# Change in volume per atom and maximum gap near the Fermi level of point defects in crystals that contain zirconium

Calculations with r2SCAN+D3(BJ), run in GPAW, gave the change in volume per atom and maximum gap near the Fermi level of 7 point defects in crystals that contain zirconium, which are listed in the table.

| crystal | crystal structure | defect | change in volume (%) | max. gap near the Fermi level (eV) |
|---|---|---|---|---|
| ZrSn3Se8 | P-3m1 | 4.17% I | 3.18 | 0.438 |
| ZrTiSeS3 | P3m1 | I-doped, cell of 24 atoms | 2.42 | 0.441 |
| ZrHf2SeS5 | P3m1 | I-doped, cell of 36 atoms | 0.93 | 1.016 |
| ZrHfS4 | P-3m1 | Se-doped, cell of 24 atoms | 0.91 | 1.150 |
| ZrSnSeS3 | P3m1 | Cl-doped, cell of 24 atoms | 0.82 | 1.101 |
| ZrO2 | CdI2 type | 16.7% N | 0.58 | 2.156 |
| ZrHf4S10 | C2/m | 10% As | -0.48 | 0.309 |

The largest change in volume per atom in the table was found for ZrSn3Se8 with 4.17% I (3.18 %), the smallest change in volume per atom for ZrHf4S10 with 10% As (-0.48 %). The values did not reveal any clear link between the change in volume per atom and the maximum gap near the Fermi level. Among the crystals in the table, 4 contain selenium. Their mean change in volume per atom came to 1.84 %, while the remaining crystals averaged 0.34 %.